# Results for crystals of three elements: Fermi velocity, formation energy, density and net spin moment per atom

The following table holds Fermi velocity, formation energy, density and net spin moment per atom of 6 crystals of three elements, as computed with LDA in VASP.

| crystal | mean Fermi velocity (×10⁵ m/s) | formation energy (eV/atom) | density (g/cm³) | net moment per atom (μB) |
|---|---|---|---|---|
| CdNiO2 (P3m1) | 1.821 | −0.853 | 6.6 | 0.441 |
| ZrCrN2 (P4/mmm) | 5.340 | −1.305 | 6.9 | 0.668 |
| MnCrGa2 (Heusler) | 3.122 | 0.067 | 8.3 | 1.018 |
| MnCrGe2 (Heusler) | 3.013 | 0.090 | 8.6 | 0.597 |
| ErNiSb (half-Heusler) | 0.513 | −0.846 | 9.7 | 0.931 |
| Mn2CoPd (Pmmm) | 2.469 | 0.336 | 9.9 | 1.292 |

We see a general tendency for a larger net spin moment per atom to go with a higher density. ZrCrN2 and MnCrGe2 do not fit the tendency. With the larger net spin moment per atom (0.668 μB against 0.597 μB), ZrCrN2 still has the lower density (6.9 g/cm³ against 8.6 g/cm³).

The net spin moment per atom spans from 0.441 μB for CdNiO2 to 1.292 μB for Mn2CoPd. The 3 crystals that contain manganese have a mean net spin moment per atom of 0.969 μB. The others average 0.680 μB.